# Lattice parameter a, maximum zone-centre phonon frequency without LO shift and minimum optical phonon frequency across crystals of space group Pm-3m that contain boron

Each row is one of 8 crystals of space group Pm-3m that contain boron. The columns give lattice parameter a, maximum zone-centre phonon frequency without LO shift and minimum optical phonon frequency. Every value was calculated with PBEsol, using the unnamed code.

```
crystal  a (Å)  max. phonon at Γ, no LO shift (cm⁻¹)  min. optical phonon at Γ (cm⁻¹)
LaRh3B   4.224                                487.09                             97.3
Sc3InB   4.636                                456.62                            116.6
EuB6     4.127                               1285.54                            140.5
SrB6     4.173                               1227.35                            158.5
CeB6     4.090                               1335.54                            178.0
ThB6     4.085                               1356.22                            182.2
LaB6     4.130                               1286.49                            186.2
Ti4BN3   4.259                                671.74                            274.1
```

For lattice parameter a, Sc3InB leads with 4.636 Å. ThB6 comes last with 4.085 Å. The trend is negative. A larger lattice parameter a usually comes with a lower maximum zone-centre phonon frequency without LO shift. Compare LaB6 with EuB6. The lattice parameter a of LaB6 is larger, at 4.130 Å against 4.127 Å. The maximum zone-centre phonon frequency without LO shift of LaB6 is higher, at 1286.49 cm⁻¹ against 1285.54 cm⁻¹. This breaks the trend.